Below you will find 8 crystals of space group Pmm2 that contain nitrogen, together with their formation energy and lattice parameter a. These numbers were calculated using MACE 0.3.16 and MACE-MPA-0. Bear in mind that the mean atomic mass needs no calculation of this kind, since it comes straight from the formula.

```
crystal,mean atomic mass (u),formation energy (eV/atom),a (Å)
TiMoN2,42.96,-0.938,2.78
HfNb2VN4,58.91,-1.173,3.02
HfTi2Ta3N6,75.09,-1.388,3.10
YSc2AlN4,32.73,-1.544,3.22
Sc6AlGaN8,29.91,-1.574,3.14
HfTi2NbN4,52.89,-1.581,3.10
YSc6InN8,36.59,-1.621,3.25
LaSc6AlN8,34.23,-1.643,3.21
```

The formation energy ranges from -1.643 eV/atom for LaSc6AlN8 up to -0.938 eV/atom for TiMoN2. Broadly speaking, where the formation energy is higher, the lattice parameter a is smaller. Compared with HfTi2NbN4, YSc2AlN4 has the higher formation energy (-1.544 eV/atom against -1.581 eV/atom), yet its lattice parameter a of 3.22 Å is larger than the 3.10 Å of HfTi2NbN4. Among the crystals in the table, 4 contain scandium. Their mean formation energy is -1.595 eV/atom, whereas the mean for the others is -1.270 eV/atom.